Here we summarize r2SCAN calculations in VASP 6.6.1 of the elastic constant C44, longitudinal speed of sound and lattice parameter a for 14 crystals of space group P3m1 that contain nitrogen.

| crystal | C44 (GPa) | longitudinal speed of sound (km/s) | a (Å) |
|---|---|---|---|
| AlIn3Sb3N | 20 | 3.66 | 4.2958 |
| In3P2N | 31 | 4.89 | 3.9633 |
| Ga3P2N | 55 | 6.29 | 3.6493 |
| Al3P2N | 50 | 8.39 | 3.6093 |
| YGaN2 | 26 | 6.00 | 3.5368 |
| Al2PN | 59 | 8.83 | 3.4632 |
| InBAsN | 44 | 6.02 | 3.4515 |
| AlIn3N4 | 55 | 6.21 | 3.4319 |
| GaIn2N3 | 54 | 5.99 | 3.4197 |
| YScInN3 | 93 | 7.31 | 3.3396 |
| AlGa2N3 | 100 | 8.32 | 3.1544 |
| ScAlGaN3 | 128 | 9.14 | 3.0269 |
| B3P2N | 165 | 11.50 | 3.0268 |
| AlBN2 | 132 | 11.72 | 2.8575 |

The longitudinal speed of sound is highest for AlBN2, with 11.72 km/s, and lowest for AlIn3Sb3N, with 3.66 km/s. There is a tendency for the longitudinal speed of sound and the elastic constant C44 to rise together, so a higher longitudinal speed of sound usually comes with a higher elastic constant C44. The trend does not hold for Al3P2N and Ga3P2N. With 8.39 km/s against 6.29 km/s, Al3P2N has the higher longitudinal speed of sound, and still its elastic constant C44, at 50 GPa, is lower than that of Ga3P2N, at 55 GPa. Crystals that contain indium, 6 in this table, average 5.68 km/s in longitudinal speed of sound, while the others average 8.77 km/s.

Whether all of these crystals can actually be made is not something these calculations tell us. Some exist only on paper.